Calculated Debye temperature, bulk modulus and longitudinal speed of sound of crystals that contain gallium

For 15 crystals that contain gallium we compute the Debye temperature, bulk modulus and longitudinal speed of sound with PET-OMat-S, using UPET, and collect the results in the table below.

| crystal | structure | elastic Debye temperature (K) | bulk modulus (GPa) | longitudinal speed of sound (km/s) |
|---|---|---|---|---|
| CaGa2Te4 | Cccm | 166 | 23 | 2.83 |
| AlGa5Bi6 | Cm | 173 | 36 | 3.04 |
| NaLiGa2Se4 | C222_1 | 187 | 27 | 3.33 |
| NbGa12 | Im-3 | 202 | 63 | 3.59 |
| Ga2InSb3 | P6_3mc | 214 | 40 | 3.63 |
| Ga2InAs3 | Imm2 | 275 | 55 | 4.32 |
| Al2GaInSb2As2 | Pm | 271 | 50 | 4.38 |
| Sr6AlGaN6 | P-6 | 355 | 59 | 5.00 |
| GaBSbAs | R3m | 354 | 74 | 5.02 |
| Ga2InP3 | P3m1 | 359 | 68 | 5.36 |
| La2TiGaO6 | P4/mmm | 480 | 175 | 6.39 |
| AlGa3In2N6 | Cm | 541 | 149 | 6.69 |
| VGaC2 | P3m1 | 472 | 156 | 6.76 |
| Al5GaAsPN4 | P3 | 614 | 125 | 7.82 |
| Sc3GaN4 | Cmmm | 733 | 191 | 8.50 |

As a rule, though not without exception, the crystals with the higher longitudinal speed of sound also show the higher bulk modulus. Compare Al2GaInSb2As2 with NbGa12. The longitudinal speed of sound of Al2GaInSb2As2 is higher (4.38 km/s against 3.59 km/s), while its bulk modulus is lower (50 GPa against 63 GPa). The mean bulk modulus is 131 GPa among the 4 crystals that contain nitrogen and 70 GPa among the others.

Whether every crystal considered here can be made lies beyond what such calculations show. A few exist only on paper.